All the values in the table below come from calculations, not measurements: rev-vdW-DF2 in VASP was used to work out the electron affinity and band gap of 6 films that contain selenium. The crystal structures used here had already been relaxed with r2SCAN, which is a different method.

```
crystal	crystal structure	film	electron affinity (eV)	band gap (eV)
Ca2TeSe(11-20)	R3m	9.5 Å	3.1	2.219
ZnCdSe2(11-20)	P3m1	6.2 Å	4.2	1.782
CdPbSe2(10-10)	P6_3mc	11.0 Å	4.2	1.286
InAgSe2(110)	I-42d	8.6 Å	4.8	1.040
Ge6TeSe5(010)	Cm	11.9 Å	4.3	0.838
Pb3TeSe2(010)	C2/c	19.8 Å	4.5	0.349
```

Of the crystals in the table, Ca2TeSe(11-20) has the largest band gap, at 2.219 eV, and Pb3TeSe2(010) has the smallest, at 0.349 eV. There is a tendency here: the larger the electron affinity, the smaller the band gap. It does not hold for every pair. Not every pair follows this. The band gap of InAgSe2(110) (1.040 eV) is larger than that of Ge6TeSe5(010) (0.838 eV), even though InAgSe2(110) has a larger electron affinity, 4.8 eV against 4.3 eV.